### Density, elastic constant C13 and elastic constant C33 of crystals of two elements

The table lists 9 crystals of two elements together with their density, elastic constant C13 and elastic constant C33, as calculated with PET-OMat-S in UPET.

| crystal | density (g/cm³) | C13 (GPa) | C33 (GPa) |
|---|---|---|---|
| La3Ni2 (R-3) | 6.947 | 37 | 56.8 |
| AuPb (NiAs type) | 12.625 | 61 | 69.2 |
| In3Ag2 (P-3m1) | 7.758 | 43 | 85.1 |
| GaSb (wurtzite) | 5.293 | 19 | 93.0 |
| Li3P (P6_3/mmc) | 1.472 | 2 | 111.2 |
| CoCu (P4/nmm) | 8.966 | 138 | 204.9 |
| CuIr2 (P4/mmm) | 16.044 | 199 | 217.6 |
| Co5Mo3 (R32) | 9.685 | 196 | 257.9 |
| TiB2 (P6/mmm) | 4.488 | 99 | 442.1 |

Of the crystals in the table, CuIr2 has the highest density, at 16.044 g/cm³, and Li3P the lowest, at 1.472 g/cm³. As a rough rule here, the higher the density, the higher the elastic constant C13. A case that breaks the pattern is La3Ni2 next to TiB2. Its density is higher, 6.947 g/cm³ compared with 4.488 g/cm³, and still its elastic constant C13 is lower, 37 GPa compared with 99 GPa.